Crystals that contain cadmium: minimum direct gap and density

The following table gives calculated values of minimum direct gap and density for 9 crystals that contain cadmium. All calculations used PBEsol and were run in VASP.

```
crystal            minimum direct gap (eV)  density (g/cm³)
CdPb3Te4 (C2/m)                        1.0              8.1
CdSnO2 (P2_1/m)                        1.0              6.5
Be2CdTe3 (C222)                        1.6              6.1
Be2Cd3Te5 (R3m)                        1.1              5.6
CdF2 (rutile)                          2.7              5.4
ZnCd3F8 (Cmmm)                         2.7              5.3
Mg2Cd2HgSe5 (R3m)                      0.4              5.2
Cd8SeS7 (P3m1)                         0.7              4.9
CdP2O6 (C2/c)                          4.1              3.8
```

The density is highest for CdPb3Te4 and lowest for CdP2O6, at 8.1 g/cm³ and 3.8 g/cm³ respectively. No clear trend connects the density with the minimum direct gap for these crystals. For the 3 entries that contain tellurium, the density averages 6.6 g/cm³. For all other entries it averages 5.2 g/cm³. Compare ZnCd3F8 and Mg2Cd2HgSe5. Their densities are close (5.3 g/cm³ and 5.2 g/cm³), while their minimum direct gaps are not (2.7 eV and 0.4 eV).